**Table of change in volume per atom and distance to the site's neighbours, phosphorus-doped crystals**

Here are change in volume per atom and distance to the site's neighbours of 16 phosphorus-doped crystals. Every number comes from a PBEsol calculation in Quantum ESPRESSO.

```
crystal,crystal structure,defect,change in volume (%),mean distance to neighbours (Å)
ZrSiSe,P4/nmm,"P-doped, cell of 24 atoms",-0.9,2.66
CdSe,wurtzite,"P-doped, cell of 36 atoms",-0.8,2.48
Pb3SeS2,I4/mmm,"P-doped, cell of 30 atoms",-0.8,2.89
Li2MgSi,P-43m,"P-doped, cell of 32 atoms",-0.4,2.96
CdHgS2,P3m1,"P-doped, cell of 36 atoms",-0.2,2.45
Zn3HgSe2S2,Pmm2,"P-doped, cell of 32 atoms",0.1,2.30
MgZn2CdO4,Pm,"P-doped, cell of 32 atoms",2.3,2.42
Si4SnC5,P3m1,"P-doped, cell of 40 atoms",2.8,2.19
AlGa2N3,P3m1,"P-doped, cell of 48 atoms",3.0,2.18
SnO2,I4_1/amd,"P-doped, cell of 30 atoms",3.9,2.45
VB2,P6/mmm,"P-doped, cell of 24 atoms",4.0,1.86
BaSr2Hf3O9,P4/mmm,"P-doped, cell of 30 atoms",4.3,2.51
BeSiCO,Pmm2,"P-doped, cell of 32 atoms",4.5,2.08
TiSi2GeO8,Immm,"P-doped, cell of 36 atoms",5.1,2.18
Cu2O,Pn-3m,"P-doped, cell of 24 atoms",5.8,2.12
ZrO2,P4_2/nmc,"P-doped, cell of 24 atoms",7.0,2.42
```

Sorting by distance to the site's neighbours roughly reverses the order by change in volume per atom, with a larger distance to the site's neighbours usually meaning a smaller change in volume per atom. P-doped BaSr2Hf3O9 and P-doped Zn3HgSe2S2 do not fit the tendency. The distance to the site's neighbours of P-doped BaSr2Hf3O9 is larger (2.51 Å against 2.30 Å), while its change in volume per atom is larger (4.3 % against 0.1 %).